**Computed distance to the site's neighbours and change in volume per atom of point defects in crystals that contain carbon**

Using PET-OMat-S within UPET, we calculated the distance to the site's neighbours and change in volume per atom of 11 point defects in crystals that contain carbon. The results are collected in the table.

| crystal | crystal structure | defect | mean distance to neighbours (Å) | change in volume (%) |
|---|---|---|---|---|
| ZrTiCN | R3m | B-doped, cell of 32 atoms | 2.28 | 0.669 |
| SnGeSiC | P3m1 | As-doped, cell of 36 atoms | 2.12 | -0.828 |
| SiC | R3m | 14.3% N | 1.90 | -1.377 |
| SiGePbC | P3m1 | 25% As, −2.4% biaxial strain in the (0001) plane | 2.50 | 3.138 |
| VSiC2 | P3m1 | 12.5% Bi | 2.38 | 3.752 |
| NbSi3C4 | P3m1 | N-doped, cell of 32 atoms | 1.89 | -0.783 |
| SnC | I-4m2 | Bi-doped, −1.5% biaxial strain in the (001) plane, cell of 32 atoms | 2.26 | 0.545 |
| TaWSi2C4 | P3m1 | B-doped, cell of 32 atoms | 2.06 | 1.029 |
| Nb4CN | P2_1/m | 12.5% Hf | 2.25 | 1.558 |
| SiPbC2 | P3m1 | 8.33% Ga | 2.03 | -1.938 |
| Nb2C | CdI2 type | Hf-doped, cell of 27 atoms | 2.24 | 0.682 |

Of all entries, VSiC2 with 12.5% Bi shows the largest change in volume per atom, 3.752 %, whereas the change in volume per atom of SiPbC2 with 8.33% Ga, -1.938 %, is the smallest. A larger change in volume per atom is, for the most part, accompanied by a larger distance to the site's neighbours. This tendency is not without exceptions. Although B-doped TaWSi2C4 has the larger change in volume per atom (1.029 % against 0.545 % for Bi-doped SnC), its distance to the site's neighbours of 2.06 Å is smaller than that of Bi-doped SnC, 2.26 Å. Likewise, N-doped NbSi3C4 does not follow the trend when compared with SiPbC2 with 8.33% Ga: its change in volume per atom is larger (-0.783 % against -1.938 %), whereas its distance to the site's neighbours, at 1.89 Å, is smaller than the 2.03 Å of SiPbC2 with 8.33% Ga.